Computed band gaps for crystals that contain aluminium

Below are calculated values for 16 crystals that contain aluminium. The table gives the band gaps, computed with DD-r2SCANH in the unnamed plane-wave code. All structures come from an earlier relaxation with r2SCAN. The mean atomic mass column is not computed. It is fixed by the chemical formula.

| crystal | structure | band gap (eV) | mean atomic mass (u) |
|---|---|---|---|
| AlGa4N5 | I-4m2 | 4.00 | 38 |
| AlGa4N5 | R3m | 3.91 | 38 |
| AlGa4P5 | R3m | 2.39 | 46 |
| AlGa4P5 | I-4m2 | 2.39 | 46 |
| Al2In3P5 | R3m | 2.12 | 55 |
| AlGa2InP4 | Amm2 | 2.00 | 51 |
| Al2Ga3As5 | R3m | 1.78 | 64 |
| AlGa4As5 | R3m | 1.58 | 68 |
| Al2In3N5 | R3m | 1.55 | 47 |
| AlGa2InAs4 | Amm2 | 1.26 | 73 |
| Al2In3As5 | R3m | 1.14 | 77 |
| Al2Ga3Sb5 | R3m | 0.95 | 87 |
| Al2In3Sb5 | R3m | 0.91 | 101 |
| AlGa4Sb5 | I-4m2 | 0.91 | 91 |
| AlGa4Sb5 | R3m | 0.82 | 91 |
| AlGa2InSb4 | Amm2 | 0.71 | 96 |

Crystals with a higher mean atomic mass mostly have a smaller band gap. Al2In3P5 and Al2In3N5 go against this. Al2In3P5 has a higher mean atomic mass (55 u against 47 u), yet its band gap is larger (2.12 eV against 1.55 eV). Only one element differs along Al2In3N5 1.55 eV, Al2In3P5 2.12 eV, Al2In3As5 1.14 eV, Al2In3Sb5 0.91 eV, each time one row further down the group. The band gap goes up at some steps and down at others. AlGa4N5 (I-4m2) has the largest band gap in the table, 4.00 eV. AlGa2InSb4 has the smallest, 0.71 eV.

Whether every crystal in this list can be made is not shown by these calculations. Some are known only on paper.